## Table of mean nearest-neighbour distance, band gap, maximum atomic spin moment and in-plane Young's modulus for sheets that contain chlorine

The table lists the mean nearest-neighbour distance, band gap, maximum atomic spin moment and in-plane Young's modulus of 6 sheets that contain chlorine. All values were calculated with PBEsol in VASP.

```json
[
  {"crystal": "FeBrCl", "mean nearest-neighbour distance (Å)": 2.4803, "band gap (eV)": 0.000, "max. spin moment of an atom (μB)": 3.5, "in-plane Young's modulus (N/m)": 40.23},
  {"crystal": "CoBrCl", "mean nearest-neighbour distance (Å)": 2.4307, "band gap (eV)": 0.000, "max. spin moment of an atom (μB)": 2.4, "in-plane Young's modulus (N/m)": 20.76},
  {"crystal": "FeCl2", "mean nearest-neighbour distance (Å)": 2.4242, "band gap (eV)": 0.000, "max. spin moment of an atom (μB)": 3.5, "in-plane Young's modulus (N/m)": 41.39},
  {"crystal": "NiBrCl", "mean nearest-neighbour distance (Å)": 2.4125, "band gap (eV)": 0.685, "max. spin moment of an atom (μB)": 1.4, "in-plane Young's modulus (N/m)": 50.08},
  {"crystal": "CrClO", "mean nearest-neighbour distance (Å)": 2.0794, "band gap (eV)": 0.627, "max. spin moment of an atom (μB)": 2.8, "in-plane Young's modulus (N/m)": 133.74},
  {"crystal": "FeClO", "mean nearest-neighbour distance (Å)": 2.0366, "band gap (eV)": 0.000, "max. spin moment of an atom (μB)": 3.4, "in-plane Young's modulus (N/m)": 80.69}
]
```

- Where the mean nearest-neighbour distance was larger, the in-plane Young's modulus was mostly lower.
- FeBrCl and CoBrCl did not fit this. The mean nearest-neighbour distance of FeBrCl was larger (2.4803 Å against 2.4307 Å), but its in-plane Young's modulus, 40.23 N/m, was higher than the 20.76 N/m of CoBrCl.
- The in-plane Young's modulus was highest for CrClO and lowest for CoBrCl, with values of 133.74 N/m and 20.76 N/m.
- The 3 crystals that contain bromine averaged 37.02 N/m in in-plane Young's modulus, while all other crystals averaged 85.27 N/m.